### Table of band gap and formation energy for crystals that contain oxygen

Calculations with PBEsol in SIESTA give the band gap and formation energy of the 8 crystals that contain oxygen shown in the table. Mean atomic masses derive from the formulas, not from the calculations.

| crystal | structure | band gap (eV) | formation energy (eV/atom) | mean atomic mass (u) |
|---|---|---|---|---|
| HfSn2Pb3O9 | Cmmm | 2.2 | -1.91 | 78.77 |
| RbW2O6 | Fd-3m | 0.0 | -2.26 | 61.02 |
| Sr2Ca4GeSnO2 | Cmmm | 0.0 | -1.71 | 55.89 |
| ZrHf2Si2SnO12 | C2 | 3.6 | -2.73 | 45.28 |
| Zr2Hf2SiGe3O16 | P-4m2 | 4.3 | -2.78 | 43.39 |
| Zr3TiO8 | C222 | 2.9 | -3.46 | 37.46 |
| Li2NbAgO4 | P-6m2 | 0.0 | -1.67 | 34.83 |
| Al5Ga3C2O8 | P1 | 3.4 | -1.97 | 27.56 |

- Zr3TiO8 has the lowest formation energy (-3.46 eV/atom), and Li2NbAgO4 the highest (-1.67 eV/atom).
- In most cases the band gap is smaller where the formation energy is higher.
- Although the formation energy of HfSn2Pb3O9 is higher than that of RbW2O6 (-1.91 eV/atom against -2.26 eV/atom), its band gap is larger (2.2 eV against 0.0 eV).
- Crystals that contain zirconium, 3 in number, average a formation energy of -2.99 eV/atom, the others -1.90 eV/atom.